We calculated the maximum gap near the Fermi level, maximum shift of a host atom and defect formation energy of 8 point defects in crystals that contain iodine with PBEsol, using VASP 6.6.1. The results are shown in the table below.

```
crystal  crystal structure                              defect  max. gap near the Fermi level (eV)  max. shift of a host atom (Å)  defect formation energy (eV)
Cd2PI                 P3m1    P interstitial, cell of 37 atoms                                0.29                            2.0                          1.27
Ba2SbI                P3m1  Sb-on-I antisite, cell of 36 atoms                                1.18                            0.1                          3.93
LaIO                P4/nmm   Li interstitial, cell of 25 atoms                                3.36                            0.1                          0.83
KNaI2                 R-3m  K-on-Na antisite, cell of 28 atoms                                3.73                            0.2                         -0.35
CuI            zinc blende    I interstitial, cell of 33 atoms                                1.09                            0.8                          2.27
CsI              rock salt        Cs vacancy, cell of 31 atoms                                3.95                            0.1                          4.45
LiIO3                 P6_3    F interstitial, cell of 31 atoms                                3.09                            1.5                          0.47
Rb2IBr              P4/mmm  Br-on-I antisite, cell of 32 atoms                                3.89                            0.1                         -0.48
```

Sorting the crystals by maximum gap near the Fermi level does not bring any order into the defect formation energy. In this table, the two properties are not clearly related. Of all the crystals in the table, the Cs vacancy in CsI has the highest defect formation energy, at 4.45 eV, and the Br-on-I antisite in Rb2IBr has the lowest defect formation energy, at -0.48 eV. The Cs vacancy in CsI and the Br-on-I antisite in Rb2IBr have nearly the same maximum gap near the Fermi level, 3.95 eV and 3.89 eV, but their defect formation energy differs clearly: 4.45 eV against -0.48 eV.

The defects here are neutral, and their energies are given for atoms exchanged with the pure elements.